The table below lists the lattice parameter c and formation energy of 7 crystals of space group R-3m that contain iodine, all calculated with PBE in SIESTA 5.4.2.

| crystal | c (Å) | formation energy (eV/atom) |
|---|---|---|
| Na3CuI4 | 44.366 | −1.204 |
| CuAg3I4 | 42.240 | −0.323 |
| CuAu3I4 | 42.017 | −0.031 |
| Cs4ZrSnI12 | 41.132 | −1.443 |
| Cs4HfSnI12 | 41.121 | −1.434 |
| Cs4TiSnI12 | 40.820 | −1.376 |
| Sr2BIN2 | 28.192 | −1.514 |

Of all the crystals listed, CuAu3I4 has the highest formation energy (−0.031 eV/atom) and Sr2BIN2 the lowest (−1.514 eV/atom). As a rule, though not in every case, the crystals with a larger lattice parameter c are also those with a higher formation energy. A counterexample is Na3CuI4, whose lattice parameter c (44.366 Å) is larger than that of CuAu3I4 (42.017 Å) but whose formation energy (−1.204 eV/atom) is lower than the value for CuAu3I4 (−0.031 eV/atom). Taken as a group, the 3 crystals that contain copper average −0.519 eV/atom in formation energy, against −1.442 eV/atom for all other entries. Going down the group in the series Cs4TiSnI12 −1.376 eV/atom, Cs4ZrSnI12 −1.443 eV/atom, Cs4HfSnI12 −1.434 eV/atom, the formation energy does not change in one direction throughout.